## Band gap, ionisation energy and electron affinity in films that contain tellurium

The table lists the calculated band gap, ionisation energy and electron affinity of 8 films that contain tellurium, obtained with r2SCAN+D4 in VASP. Structural relaxation preceded the calculations and was done with PBEsol.

| crystal | crystal structure | film | band gap (eV) | ionisation energy (eV) | electron affinity (eV) |
|---|---|---|---|---|---|
| BiSb3Te4Se2(010) | Cm | 8.4 Å | 0.92 | 5.0 | 4.10 |
| HgTe(10-10) | wurtzite | 4.0 Å | 1.20 | 5.1 | 3.94 |
| MgZnTe2(11-20) | R3m | 8.8 Å | 2.67 | 5.8 | 3.13 |
| SrTe(110) | rock salt | 18.7 Å | 1.77 | 4.3 | 2.54 |
| TeO2(101) | P4_32_12 | 8.1 Å | 2.66 | 6.3 | 3.62 |
| LiTeH(110) | Pmc2_1 | 11.2 Å | 2.62 | 5.2 | 2.55 |
| Ag2Te(010) | P2_1/c | 4.4 Å | 0.50 | 4.4 | 3.85 |
| CdTe(110) | zinc blende | 13.9 Å | 1.73 | 5.5 | 3.75 |

- TeO2(101) has the highest ionisation energy in the table, at 6.3 eV, and SrTe(110) the lowest, at 4.3 eV.
- Crystals with a higher ionisation energy generally have a larger band gap.
- BiSb3Te4Se2(010) departs from this: its ionisation energy is higher than that of SrTe(110) (5.0 eV against 4.3 eV), yet its band gap is smaller (0.92 eV against 1.77 eV).